**Calculated mean nearest-neighbour distance, ionisation energy and minimum direct gap for films with (110) faces**

This table lists the mean nearest-neighbour distance, ionisation energy and minimum direct gap of 14 films with (110) faces. All values were calculated with r2SCAN in the unnamed plane-wave code.

| crystal | crystal structure | film | mean nearest-neighbour distance (Å) | ionisation energy (eV) | minimum direct gap (eV) |
|---|---|---|---|---|---|
| TiNiGe(110) | half-Heusler | 9.9 Å | 2.38 | 4.3 | 0.290 |
| ZrCoBi(110) | half-Heusler | 4.4 Å | 2.40 | 4.0 | 0.546 |
| In2SbP(110) | – | 8 Å, Sb at the surface | 2.59 | 4.6 | 1.055 |
| PbSe(110) | rock salt | 8.6 Å | 2.86 | 4.8 | 1.475 |
| InP(110) | – | 8 Å, P at the surface | 2.53 | 5.5 | 1.615 |
| InAgSe2(110) | I-42d | 6.4 Å | 2.56 | 5.9 | 1.753 |
| Rb2Se(110) | antifluorite | 17.2 Å | 3.43 | 3.5 | 2.064 |
| TiO2(110) | rutile | 13.0 Å | 1.86 | 7.7 | 2.484 |
| MgO(110) | rock salt | 19.3 Å | 2.07 | 4.8 | 2.758 |
| AlN(110) | zinc blende | 15.5 Å | 1.86 | 5.8 | 3.541 |
| Ca2Ge3O8(110) | C2/m | 15.4 Å | 1.89 | 7.0 | 3.780 |
| ZrTiO4(110) | C2/m | 7.4 Å | 1.87 | 7.4 | 3.811 |
| ScTaO4(110) | P2/c | 7.3 Å | 1.88 | 7.0 | 3.992 |
| HfO2(110) | P4_2/mnm | 6.9 Å | 1.99 | 7.8 | 4.548 |

Compare the minimum direct gap with the ionisation energy. On the whole, a larger minimum direct gap comes with a higher ionisation energy. The tendency does not always hold. For Rb2Se(110) the minimum direct gap is 2.064 eV, for In2SbP(110) it is 1.055 eV. The ionisation energy of Rb2Se(110) is 3.5 eV, which is lower than the 4.6 eV of In2SbP(110). The same happens with MgO(110) and InAgSe2(110). MgO(110) has a larger minimum direct gap than InAgSe2(110) (2.758 eV vs. 1.753 eV). But the ionisation energy of MgO(110) is lower: 4.8 eV vs. 5.9 eV. The largest minimum direct gap belongs to HfO2(110) (4.548 eV). The smallest minimum direct gap belongs to TiNiGe(110) (0.290 eV). The mean minimum direct gap is 3.562 eV for the 6 crystals that contain oxygen. It is 1.542 eV for all the others.